A comparison of density and effective electron mass in crystals that contain boron

This table reports calculated density and effective electron mass for 11 crystals that contain boron. All values come from PBEsol calculations performed in GPAW.

| crystal | density (g/cm³) | electron mass (mₑ) |
|---|---|---|
| B3BiSbAs (P3m1) | 7.078 | 0.296 |
| InBN2 (P3m1) | 6.172 | 0.179 |
| GaAg2BSe4 (I-4) | 5.914 | 0.093 |
| RbK2Ta3B2O12 (Amm2) | 5.773 | 0.544 |
| GaAg2BSe2S2 (C2) | 5.426 | 0.143 |
| AlB5N6 (P31m) | 3.489 | 0.446 |
| AlBN2 (Pmc2_1) | 3.386 | 0.690 |
| AlB2P3 (I-4m2) | 2.753 | 0.342 |
| LiAgB2H8 (P3m1) | 2.095 | 0.669 |
| NaBCl4 (Cmcm) | 2.022 | 0.454 |
| KAgB2H8 (P3m1) | 1.926 | 0.751 |

An inverse relation between density and effective electron mass is apparent. Crystals whose density is higher generally have a smaller effective electron mass, though not in every case. An exception is RbK2Ta3B2O12. Its density (5.773 g/cm³) is higher than that of AlB2P3 (2.753 g/cm³), yet its effective electron mass, 0.544 mₑ, is larger than the 0.342 mₑ of AlB2P3. Among the crystals in the table, B3BiSbAs has the highest density, at 7.078 g/cm³, and KAgB2H8 has the lowest density, at 1.926 g/cm³.